The table below lists the Young's modulus and lattice parameter a of 12 crystals with the rock-salt structure, which we calculate with PBE in VASP 6.6.1.

```
crystal  Young's modulus (GPa)  a (Å)
YAs                      125.7  5.827
MgS                      127.2  5.224
InAu                      26.3  5.756
LiBr                      40.3  5.508
MgTe                      75.9  5.973
YTe                       58.6  6.168
BaS                       62.1  6.456
CaS                       97.0  5.716
HgS                       43.7  5.577
BiSb                      68.3  6.396
ZnTe                      53.5  5.771
SrS                       79.5  6.062
```

The Young's modulus ranges from 26.3 GPa for InAu to 127.2 GPa for MgS. The table shows no clear relation between the Young's modulus and the lattice parameter a.